# Computed mean nearest-neighbour distance, formation energy and density for a set of crystals of space group R3m

Calculations with PBE in the unnamed plane-wave code give the mean nearest-neighbour distance, formation energy and density of the 11 crystals of space group R3m listed below. The mean atomic mass in the table follows from the formula alone and needs no calculation.

| crystal | mean nearest-neighbour distance (Å) | formation energy (eV/atom) | density (g/cm³) | mean atomic mass (u) |
|---|---|---|---|---|
| ZrTi4V2N7 | 2.1135 | −1.4674 | 5.911 | 34.47 |
| TiTa2Nb2N5 | 2.1783 | −1.0679 | 10.461 | 66.56 |
| Y2Ni2BiSb | 2.7452 | −0.7972 | 7.827 | 104.32 |
| Zn2Hg2SeS3 | 2.4293 | −0.4439 | 6.055 | 88.39 |
| Sn4PbTe2S3 | 2.9708 | −0.3765 | 6.013 | 103.34 |
| CdSnTeS | 2.8970 | −0.3398 | 6.043 | 97.69 |
| GaIn3As4 | 2.6048 | −0.2470 | 5.264 | 89.23 |
| Ga2SbP | 2.4653 | −0.2147 | 4.795 | 73.05 |
| GaIn4Sb5 | 2.8175 | −0.1173 | 5.362 | 113.78 |
| TiZnSeC | 2.0762 | −0.0243 | 4.696 | 51.06 |
| Ga7Sb6N | 2.5337 | 0.0099 | 5.319 | 88.04 |

The highest density belongs to TiTa2Nb2N5 (10.461 g/cm³), the lowest density to TiZnSeC (4.696 g/cm³). The density and the formation energy tend to move in opposite directions: a higher density usually comes with a lower formation energy. Zn2Hg2SeS3 and ZrTi4V2N7 go against the tendency. With 6.055 g/cm³ against 5.911 g/cm³, the density of Zn2Hg2SeS3 is higher, while its formation energy, −0.4439 eV/atom, is higher than that of ZrTi4V2N7, −1.4674 eV/atom. Averaged over the 4 crystals that contain gallium, the density is 5.185 g/cm³. For the remaining crystals it is 6.715 g/cm³.